Crystals of space group Pmmm that contain hydrogen: band gap and lattice parameter a

The table below gives the calculated band gap and lattice parameter a of 6 crystals of space group Pmmm that contain hydrogen, obtained with r2SCAN in VASP 6.6.1. The mean atomic mass is not a calculated result but follows from the formula.

| crystal | band gap (eV) | mean atomic mass (u) | a (Å) |
|---|---|---|---|
| Cs3NaH4 | 2.0 | 53.22 | 4.146 |
| NaAg3H4 | 0.0 | 43.83 | 2.987 |
| Rb3NaH4 | 2.8 | 35.43 | 3.984 |
| ScNbH2 | 0.0 | 34.97 | 3.075 |
| K3NaH4 | 3.3 | 18.04 | 3.822 |
| NaLi3H4 | 3.9 | 5.98 | 2.968 |

The series K3NaH4 3.3 eV, Rb3NaH4 2.8 eV, Cs3NaH4 2.0 eV changes one element down a group, and the band gap decreases each time. In most cases a crystal with a higher mean atomic mass has a smaller band gap.

One exception is Cs3NaH4, whose mean atomic mass of 53.22 u is higher than the 34.97 u of ScNbH2, whilst its band gap, 2.0 eV, is larger than 0.0 eV. For Rb3NaH4 and ScNbH2 the mean atomic mass is almost equal (35.43 u, 34.97 u), whereas the band gap is 2.8 eV for one and 0.0 eV for the other.